## Crystals that contain caesium: density and mean nearest-neighbour distance

Using UPET with PET-OMAD-S, we calculated the density and mean nearest-neighbour distance of 17 crystals that contain caesium. Here are the numbers. We list the mean atomic mass for reference. It is taken from the formula rather than computed.

| crystal | structure | mean atomic mass (u) | density (g/cm³) | mean nearest-neighbour distance (Å) |
|---|---|---|---|---|
| CsBiF4 | R-3m | 70 | 5.9 | 2.4203 |
| CsLuS2 | P6_3/mmc | 93 | 5.8 | 2.8776 |
| CsPbBr3 | Pnma | 116 | 5.3 | 3.0881 |
| CsSnP | P6_3mc | 94 | 4.8 | 2.8972 |
| CsPbBr3 | cubic perovskite | 116 | 4.8 | 3.1797 |
| CsNaPb2I6 | P4/mmm | 133 | 4.6 | 3.3524 |
| Cs2NiF6 | Fm-3m | 49 | 4.2 | 2.0941 |
| Cs6Br4O | R-3c | 103 | 4.1 | 3.1159 |
| CsCdCl3 | cubic perovskite | 70 | 4.1 | 2.8186 |
| Cs2TiBr3Cl3 | R3m | 73 | 3.9 | 2.6915 |
| Cs3KI4 | Pm-3m | 118 | 3.7 | 3.7592 |
| CsSnCl3 | cubic perovskite | 72 | 3.6 | 2.9821 |
| CsNaS | P4/nmm | 63 | 3.6 | 3.0599 |
| CsRb3Br4 | Pm-3m | 89 | 3.5 | 3.4739 |
| Cs2Sr2Br3Cl3 | P-4m2 | 79 | 3.4 | 3.0894 |
| CsYAl8 | C2/m | 44 | 3.3 | 2.7597 |
| CsKH2 | P4/mmm | 44 | 2.7 | 2.9859 |

- There is a tendency for a larger mean nearest-neighbour distance to come with a higher mean atomic mass, with some exceptions.
- For CsKH2 against Cs2TiBr3Cl3 it works the other way: the larger mean nearest-neighbour distance belongs to CsKH2 (2.9859 Å against 2.6915 Å), but the mean atomic mass of CsKH2 is lower (44 u against 73 u).
- Looking at the mean nearest-neighbour distance, Cs3KI4 comes out on top with 3.7592 Å, and Cs2NiF6 comes last with 2.0941 Å.
- With mean nearest-neighbour distances of 3.0881 Å and 3.0599 Å, CsPbBr3 (Pnma) and CsNaS are almost level, but the mean atomic mass separates them clearly: 116 u against 63 u.